The following 10 crystals that contain oxygen were calculated with PBE. The program was FLEUR MaX-R8.1. The table shows their band gaps. A prior relaxation with PBEsol provided the crystal structures. The mean atomic mass depends only on the formula. It is therefore not an outcome of the calculations. Calculated with PBE, band gaps are usually too small relative to measurement.

```
crystal                    mean atomic mass (u)  band gap (eV)
ZrO2 (fluorite)                            41.1            3.4
AlGaO3 (R-3c)                              28.9            3.1
Sr2SO (R-3m)                               55.8            2.4
NbGaO4 (I-4m2)                             37.8            1.9
Nb2O5 (Cmmm)                               38.0            1.6
VAlO3 (R-3)                                25.2            0.0
V2SnPbO6 (Fm-3m)                           52.4            0.0
ScAlIn2O6 (P4/mmm)                         39.8            0.0
SrCoO3 (cubic perovskite)                  38.9            0.0
CdPdO2 (P4/mmm)                            62.7            0.0
```

Here the mean atomic mass does not follow the band gap in any clear way.